### Mean nearest-neighbour distance and surface energy calculated for films that contain niobium

What follows is a table of 12 films that contain niobium. The mean nearest-neighbour distance and surface energy given for each were calculated in SevenNet with SevenNet-0.

```
crystal           crystal structure    film  mean nearest-neighbour distance (Å)  surface energy (J/m²)
ZrNbP(001)                     Pnma   4.1 Å                                2.555                  1.982
NbC(001)                  rock salt   9.0 Å                                2.113                  1.437
NbO(110)                      Pm-3m  10.9 Å                                2.090                  1.558
Ti3Nb3Bi2(10-10)                R32   4.3 Å                                2.723                  1.224
NbN(11-20)                  WC type   7.3 Å                                2.148                  2.152
Nb2Au3(110)                  I4/mmm   8.1 Å                                2.824                  1.203
Ti2NbN3(100)                   C2/m   6.5 Å                                2.074                  0.916
Nb2W3(110)                     C2/m  12.8 Å                                2.643                  3.275
Nb6C5(110)                     C2/m   4.5 Å                                2.106                  2.123
Nb4AlTe8(001)                 F-43m  11.2 Å                                2.711                  0.162
NbAs2(010)                     C2/m   6.8 Å                                2.583                  1.257
NbVS4(100)                     Cmmm   8.2 Å                                2.318                  0.100
```

For the crystals at hand, the surface energy does not follow the mean nearest-neighbour distance in any recognisable way. Of all the crystals in the table, Nb2Au3(110) has the largest mean nearest-neighbour distance, 2.824 Å, and Ti2NbN3(100) the smallest, 2.074 Å.